Each row of the table below is one of 19 crystals of space group R3m. The columns give the density, maximum zone-centre phonon frequency without LO shift and mean nearest-neighbour distance, which we calculated with GFN1-xTB in tblite 0.8.0.

| crystal | density (g/cm³) | max. phonon at Γ, no LO shift (cm⁻¹) | mean nearest-neighbour distance (Å) |
|---|---|---|---|
| Al5As2P3 | 2.918 | 425.8 | 2.396 |
| Al4SbP3 | 2.995 | 457.1 | 2.395 |
| Al5In2P7 | 3.017 | 407.5 | 2.419 |
| Al2Ga3P5 | 3.152 | 403.9 | 2.415 |
| Al7Sb2As2P3 | 3.568 | 459.7 | 2.402 |
| Ga3In2P5 | 4.160 | 372.1 | 2.446 |
| AlIn2As2P5 | 4.244 | 438.5 | 2.373 |
| B4As2PN | 4.451 | 916.7 | 1.857 |
| Al5Ga2Sb2As5 | 4.484 | 356.9 | 2.462 |
| Al2Ga3As5 | 4.592 | 346.8 | 2.450 |
| Al2Ga3As4N | 4.600 | 430.1 | 2.322 |
| AlGa4As5 | 4.797 | 332.3 | 2.473 |
| Ga7SbAs5P | 4.915 | 315.6 | 2.494 |
| AlGa3InAs5 | 5.071 | 335.8 | 2.461 |
| In4SbAsP2 | 5.203 | 330.0 | 2.613 |
| In5SbAs2P2 | 5.281 | 335.7 | 2.616 |
| Ga2In5SbAs6 | 5.585 | 251.9 | 2.575 |
| In5SbAs4 | 5.623 | 232.4 | 2.651 |
| GaIn3BN5 | 5.873 | 1037.1 | 1.974 |

The maximum zone-centre phonon frequency without LO shift was highest for GaIn3BN5 at 1037.1 cm⁻¹ and lowest for In5SbAs4 at 232.4 cm⁻¹. Next we compared the maximum zone-centre phonon frequency without LO shift with the mean nearest-neighbour distance. Crystals with a higher maximum zone-centre phonon frequency without LO shift mostly had a smaller mean nearest-neighbour distance, though not in every case. The trend did not hold for every pair. Al7Sb2As2P3 had the higher maximum zone-centre phonon frequency without LO shift (459.7 cm⁻¹ against 430.1 cm⁻¹), yet its mean nearest-neighbour distance (2.402 Å) was larger than that of Al2Ga3As4N (2.322 Å). A second case that broke the pattern involved In5SbAs2P2 and Ga7SbAs5P. For In5SbAs2P2 we obtained a maximum zone-centre phonon frequency without LO shift of 335.7 cm⁻¹ and a mean nearest-neighbour distance of 2.616 Å, and for Ga7SbAs5P a maximum zone-centre phonon frequency without LO shift of 315.6 cm⁻¹ and a mean nearest-neighbour distance of 2.494 Å. So In5SbAs2P2 had the higher maximum zone-centre phonon frequency without LO shift, but its mean nearest-neighbour distance was larger. Among the crystals, 3 contain nitrogen. Their mean maximum zone-centre phonon frequency without LO shift was 794.6 cm⁻¹, while the others had a mean maximum zone-centre phonon frequency without LO shift of 362.6 cm⁻¹.